### Table of ionisation energy, electron affinity and minimum direct gap for films with (11-20) faces

The table below lists the ionisation energy, electron affinity and minimum direct gap of 11 films with (11-20) faces, as calculated with WC in SIESTA 5.4.2. Before these calculations, the structures had been relaxed using PBEsol.

| crystal | crystal structure | film | ionisation energy (eV) | electron affinity (eV) | minimum direct gap (eV) |
|---|---|---|---|---|---|
| ZrHgS3(11-20) | R-3c | 13.2 Å | 6.1 | 5.2 | 0.94 |
| CdSnP2(11-20) | P3m1 | 4.1 Å | 5.5 | 4.0 | 1.71 |
| Al4GaAs2P3(11-20) | R3m | 7.9 Å | 5.4 | 4.3 | 1.41 |
| GaAs(11-20) | wurtzite | 6.0 Å | 5.3 | 4.4 | 1.35 |
| AlGaPN(11-20) | P3m1 | 7.0 Å | 5.2 | 4.1 | 1.11 |
| CdSiN2(11-20) | R3m | 4.7 Å | 5.1 | 4.5 | 0.93 |
| Al2SbP(11-20) | P3m1 | 6.1 Å | 5.0 | 4.5 | 0.79 |
| In2TeC(11-20) | R3m | 7.9 Å | 4.8 | 4.1 | 0.79 |
| SiGe2Sn(11-20) | R3m | 8.2 Å, H-capped | 4.5 | 3.4 | 1.21 |
| CaCd2As2(11-20) | P-3m1 | 6.6 Å | 4.3 | 4.0 | 0.31 |
| ScAlN2(11-20) | R-3m | 4.5 Å | 3.4 | 3.3 | 0.23 |

The minimum direct gap ranged from 0.23 eV for ScAlN2(11-20) to 1.71 eV for CdSnP2(11-20). A larger minimum direct gap was usually found in the crystals whose ionisation energy was higher.

One exception was ZrHgS3(11-20), whose ionisation energy of 6.1 eV was higher than the 5.3 eV of GaAs(11-20), while its minimum direct gap, 0.94 eV, was smaller than that of GaAs(11-20), 1.35 eV. The tendency was likewise broken by CdSiN2(11-20) relative to SiGe2Sn(11-20). With 5.1 eV, the ionisation energy of CdSiN2(11-20) was higher than the 4.5 eV of SiGe2Sn(11-20), whereas the minimum direct gap of CdSiN2(11-20) was smaller, at 0.93 eV compared with 1.21 eV. For the 4 crystals in the table that contain phosphorus, the minimum direct gap averaged 1.25 eV. The remaining crystals averaged 0.82 eV.